For each of 12 point defects in crystals that contain platinum, the table gives the maximum shift of a host atom, outward shift of the neighbours and defect formation energy, computed with MACE-MPA-0 using the MACE code.

| crystal | crystal structure | defect | max. shift of a host atom (Å) | mean outward shift of neighbours (Å) | defect formation energy (eV) |
|---|---|---|---|---|---|
| BaSrPt2As2 | P-3m1 | Ba-on-Sr antisite, cell of 24 atoms | 0.04 | 0.03 | 0.236 |
| PtBi | NiAs type | Pt vacancy, cell of 47 atoms | 0.07 | -0.05 | 0.074 |
| AlPt3 | P4/mbm | Pt vacancy (site 2 of 3), cell of 31 atoms | 0.07 | -0.05 | 1.509 |
| Al3NiCuPt | I4/mmm | Cu vacancy, cell of 23 atoms | 0.08 | -0.04 | 0.062 |
| Ni5Pt3Si8 | Pm | Si vacancy (site 1 of 8), cell of 31 atoms | 0.12 | 0.01 | 1.421 |
| Al4Co2PtRu | Cmmm | Al-on-Pt antisite, −1.5% biaxial strain in the (001) plane, cell of 32 atoms | 0.12 | 0.01 | 1.664 |
| PtSb2 | Pa-3 | Sb vacancy, cell of 23 atoms | 0.12 | 0.07 | 1.735 |
| LaInPt4 | F-43m | In-on-Pt antisite, cell of 24 atoms | 0.12 | -0.02 | 0.396 |
| ZrPtSi2 | Pmn2_1 | Pt vacancy, cell of 31 atoms | 0.14 | -0.05 | 1.746 |
| PtSi | Pnma | Si vacancy, cell of 31 atoms | 0.15 | 0.00 | 0.874 |
| PdPtBiSb | P3m1 | Sb vacancy, cell of 35 atoms | 0.27 | 0.19 | 1.647 |
| Pd5PtSi3 | Amm2 | Si-on-Pd antisite (site 2 of 3), cell of 36 atoms | 0.40 | 0.15 | 2.256 |

The Si-on-Pd antisite in Pd5PtSi3 has the largest maximum shift of a host atom in the table, 0.40 Å, and the Ba-on-Sr antisite in BaSrPt2As2 the smallest maximum shift of a host atom, 0.04 Å. As a loose trend, the defect formation energy is higher in those crystals whose maximum shift of a host atom is larger.

The comparison of the Si vacancy in PtSi with the Al-on-Pt antisite in Al4Co2PtRu goes against the trend. With 0.15 Å to 0.12 Å, the Si vacancy in PtSi has the larger maximum shift of a host atom, but with 0.874 eV to 1.664 eV, its defect formation energy is the lower of the two. Those 4 crystals that contain silicon come out at 0.20 Å for the mean maximum shift of a host atom, and the remaining crystals at 0.11 Å. Energies are quoted for neutral defects, with the pure elements serving as the source and sink of atoms.